Formation energy, maximum zone-centre phonon frequency without LO shift and density across crystals that contain hafnium

The table lists the formation energy, maximum zone-centre phonon frequency without LO shift and density of 11 crystals that contain hafnium, calculated with PBEsol in the unnamed plane-wave code.

| crystal | structure | formation energy (eV/atom) | max. phonon at Γ, no LO shift (cm⁻¹) | density (g/cm³) |
|---|---|---|---|---|
| ZrHf2TiO8 | C222 | -3.396 | 823.1 | 6.48 |
| Sr2HfRuO6 | I4/m | -2.650 | 814.1 | 7.21 |
| HfTiPb2O6 | Amm2 | -2.464 | 789.5 | 9.19 |
| Ba3ZrHf2O9 | P-3m1 | -3.412 | 788.8 | 7.69 |
| HfTa3C4 | Pm-3m | -0.779 | 665.5 | 14.26 |
| Hf2CN | R-3m | -1.502 | 661.0 | 13.42 |
| Ba2HfO4 | I4/mmm | -3.216 | 540.7 | 7.49 |
| ZrHf3N4 | Pm-3m | -1.887 | 524.3 | 12.32 |
| La2HfFeS6 | Fm-3m | -1.484 | 497.2 | 5.94 |
| HfTiS4 | P2_1/m | -1.413 | 355.2 | 5.41 |
| HfCu | CsCl type | -0.094 | 149.0 | 12.31 |

- In general, the maximum zone-centre phonon frequency without LO shift is lower where the formation energy is higher, although the trend is not strict.
- The tendency does not hold for HfTa3C4 compared with ZrHf3N4. Although the formation energy of HfTa3C4 is higher, -0.779 eV/atom as opposed to -1.887 eV/atom, its maximum zone-centre phonon frequency without LO shift of 665.5 cm⁻¹ is higher than the 524.3 cm⁻¹ of ZrHf3N4.
- A further exception concerns Sr2HfRuO6 and Ba3ZrHf2O9. Sr2HfRuO6 has the higher formation energy (-2.650 eV/atom against -3.412 eV/atom), yet its maximum zone-centre phonon frequency without LO shift (814.1 cm⁻¹) is higher than that of Ba3ZrHf2O9 (788.8 cm⁻¹).
- For the 5 crystals that contain oxygen, the formation energy averages -3.028 eV/atom. The remaining crystals average -1.193 eV/atom.
- The highest formation energy in the table belongs to HfCu (-0.094 eV/atom). The lowest belongs to Ba3ZrHf2O9 (-3.412 eV/atom).

It should be borne in mind that such calculations do not show whether every crystal listed can be synthesised. Some are known only as computed structures.